We compute the mean nearest-neighbour distance and surface energy of 8 films that contain yttrium with PET-MAD-S 1.6, using UPET, and collect the results in the table below.

```
crystal	crystal structure	film	mean nearest-neighbour distance (Å)	surface energy (J/m²)
YIrC2(010)	Amm2	11.6 Å	1.8525	2.20
YScAlN3(11-20)	P3m1	4.8 Å	2.0530	2.61
YB2(11-20)	P6/mmm	8.2 Å	2.0614	2.18
Y2Sc2InN5(110)	I4/mmm	9.5 Å	2.2544	1.08
YNi(010)	Pnma	6.1 Å	2.5976	1.43
Y2Cl3(010)	C2/m	7.7 Å	2.6712	0.64
Y2CoAgSb2(11-20)	R3m	6.8 Å	2.6832	1.11
YRh(110)	CsCl type	9.6 Å	2.8421	1.39
```

The mean nearest-neighbour distance and the surface energy run in opposite directions: where the mean nearest-neighbour distance is larger, the surface energy is usually lower. YRh(110) and Y2Sc2InN5(110) illustrate a departure: the mean nearest-neighbour distance is 2.8421 Å for YRh(110) and 2.2544 Å for Y2Sc2InN5(110), but the surface energy of YRh(110) (1.39 J/m²) is higher than that of Y2Sc2InN5(110) (1.08 J/m²). Of all entries, YRh(110) shows the largest mean nearest-neighbour distance, at 2.8421 Å, while YIrC2(010) shows the smallest mean nearest-neighbour distance, at 1.8525 Å.